Elastic constant C12, elastic constant C13 and mean nearest-neighbour distance of crystals of three elements

We run SevenNet-0 calculations in SevenNet 0.13.0 on 13 crystals of three elements and collect their elastic constant C12, elastic constant C13 and mean nearest-neighbour distance in the table below. One column is not a calculated result: the mean atomic mass, which we read off the formula.

\begin{tabular}{lrrrrr}
\hline
crystal & structure & mean atomic mass (u) & C12 (GPa) & C13 (GPa) & mean nearest-neighbour distance (Å) \\
\hline
In2CO & P3m1 & 64.41 & 103 & 73 & 2.198 \\
MgHgBi & P4/nmm & 144.62 & 25 & 38 & 3.008 \\
Si4GeC5 & R3m & 24.50 & 127 & 94 & 1.901 \\
CoHgPb4 & I422 & 181.39 & 44 & 46 & 3.021 \\
MnCo2Ni & P3m1 & 57.87 & 192 & 174 & 2.445 \\
Ti2TaSi2 & P4/mbm & 66.57 & 126 & 122 & 2.514 \\
TaNbC2 & P-6 & 74.47 & 261 & 230 & 2.137 \\
Mg6ZnS7 & R-3m & 31.12 & 52 & 42 & 2.600 \\
KLiS2 & P6\_3/mmc & 27.54 & 14 & 14 & 2.515 \\
AlIn2As3 & P3m1 & 80.23 & 37 & 32 & 2.573 \\
VSiC2 & P3m1 & 25.76 & 146 & 160 & 1.897 \\
GaIn6N7 & R3m & 61.19 & 83 & 70 & 2.138 \\
Ca4As2S & P3m1 & 48.89 & 31 & 21 & 2.782 \\
\hline
\end{tabular}

If we scan the elastic constant C13 column, TaNbC2 comes out on top and KLiS2 ends up at the bottom. When the elastic constant C13 goes up, the elastic constant C12 mostly goes up with it.

Not every pair follows it. MgHgBi has an elastic constant C13 of 38 GPa and AlIn2As3 one of 32 GPa, but the elastic constant C12 of MgHgBi is 25 GPa, which is lower than the 37 GPa of AlIn2As3. Averaging the elastic constant C13 over the 3 crystals that contain sulfur gives 26 GPa. Over the remaining crystals it gives 104 GPa.